Calculations with PBE in VASP 6.6.1 were carried out for 16 point defects in crystals that contain cadmium, and the resulting maximum atomic spin moment and maximum gap near the Fermi level are tabulated below.

\begin{tabular}{lrrrr}
\hline
crystal & crystal structure & defect & max. spin moment of an atom (μB) & max. gap near the Fermi level (eV) \\
\hline
Cr2CdS4 & spinel & Au-doped, cell of 28 atoms & 2.89 & 0.2 \\
MgCd2O3 & P-3m1 & Mg vacancy, cell of 23 atoms & 0.20 & 0.2 \\
ZnCdTe2 & P3m1 & 11.1\% Mn, +2\% biaxial strain in the (0001) plane & 4.24 & 0.6 \\
CdS & wurtzite & 5.56\% As, −0.8\% biaxial strain in the (0001) plane & 0.23 & 0.7 \\
Cd2Sn3O8 & C2/m & Cd-on-Sn antisite (site 2 of 2), cell of 26 atoms & 0.27 & 0.8 \\
MgZn4CdO6 & Cm & Zn vacancy (site 2 of 4), cell of 23 atoms & 0.33 & 0.9 \\
MgZnCdO3 & Cm & Cd vacancy (site 2 of 2), cell of 35 atoms & 0.30 & 1.0 \\
CdSnCl6 & – & Sn vacancy, sheet, cell of 31 atoms & 0.26 & 1.1 \\
AlInCdO4 & R3m & Cd vacancy, cell of 27 atoms & 0.34 & 1.1 \\
Mg3Zn2CdO6 & P3m1 & Mg vacancy (site 3 of 3), cell of 35 atoms & 0.28 & 1.2 \\
MgCd2S3 & I-4m2 & As-doped, cell of 30 atoms & 0.23 & 1.2 \\
Mg2CdO3 & I-4m2 & Mg vacancy, cell of 29 atoms & 0.37 & 1.4 \\
CdPtF6 & R-3 & Pt vacancy, cell of 31 atoms & 0.30 & 1.7 \\
MgCdS2 & P3m1 & Mg vacancy, cell of 35 atoms & 0.21 & 1.9 \\
Ba3Ta2CdO9 & P-3m1 & Mo-doped, cell of 30 atoms & 0.73 & 2.2 \\
CdCl2 & – & Cd vacancy, sheet, cell of 35 atoms & 0.17 & 3.9 \\
\hline
\end{tabular}

For the crystals listed here, the maximum atomic spin moment cannot be predicted from the maximum gap near the Fermi level in any clear way.